The table lists the minimum direct gap, effective electron mass and volume per atom of 13 crystals that contain antimony. All values were calculated with rSCAN in VASP.

```
crystal,structure,minimum direct gap (eV),electron mass (mₑ),volume per atom (Å³)
BSbO4,I-4,3.71,0.579,13.1
AlSbO4,P3_221,3.45,0.488,15.3
Li3Sb,P6_3/mmc,2.26,0.289,19.9
Ag6SbPS6,R3,1.87,0.432,22.0
Al4SbAs2P,Pmm2,1.07,0.289,23.7
Al3InSbP3,Pmm2,1.24,0.301,23.7
Al4SbAs3,P-43m,1.06,0.193,24.4
Al3SbAs2,P3m1,1.14,0.331,25.0
Al3Sb2As,I-4m2,1.28,0.177,27.2
Al4Bi2SbAs,P-42m,0.66,0.055,29.1
Na3Sb,P6_3/mmc,0.88,0.109,29.1
AlGa2Sb3,Imm2,0.82,0.049,29.1
Al2GaIn2Sb5,Cm,0.71,0.048,31.6
```

A larger volume per atom usually goes with a smaller minimum direct gap here. This is a tendency, not a strict rule. Compare Al3Sb2As with Al4SbAs2P. The volume per atom of Al3Sb2As is larger, at 27.2 Å³ versus 23.7 Å³. Its minimum direct gap, at 1.28 eV versus 1.07 eV, is larger all the same. The volume per atom ranges from 13.1 Å³ for BSbO4 to 31.6 Å³ for Al2GaIn2Sb5.